**The volume per atom and lattice parameter c of crystals of the WC type from calculations**

This table gives calculated volume per atom and lattice parameter c for 15 crystals of the WC type. All values come from rev-vdW-DF2 calculations that we run in VASP 6.6.1.

```
crystal	volume per atom (Å³)	c (Å)
InCd	24.89	5.48
TaAs	17.43	3.48
TaP	15.80	3.34
SnC	14.69	3.05
IrRu	13.94	4.33
NiMo	13.25	4.27
BeAl	12.82	3.97
CoRh	12.52	4.16
GeC	11.28	2.78
FeNi	10.97	4.09
TaN	10.83	2.89
MoN	10.07	2.84
SiC	9.13	2.57
CrN	8.00	2.59
BN	5.91	2.23
```

The largest volume per atom we find is that of InCd, 24.89 Å³, and the smallest volume per atom is that of BN, 5.91 Å³. The volume per atom and the lattice parameter c mostly rise together: a larger volume per atom usually comes with a larger lattice parameter c. TaAs does not follow this trend. Its volume per atom is larger than that of NiMo (17.43 Å³ against 13.25 Å³), but its lattice parameter c is smaller (3.48 Å against 4.27 Å). Likewise, TaP does not follow the tendency when we compare it with CoRh. Its volume per atom is larger, 15.80 Å³ against 12.52 Å³, but its lattice parameter c is smaller, 3.34 Å against 4.16 Å. The mean volume per atom is 8.70 Å³ for the 4 crystals that contain nitrogen, compared with 14.25 Å³ for the rest of the table. The volume per atom climbs steadily through the series SiC 9.13 Å³, GeC 11.28 Å³, SnC 14.69 Å³, in which one element moves down its group.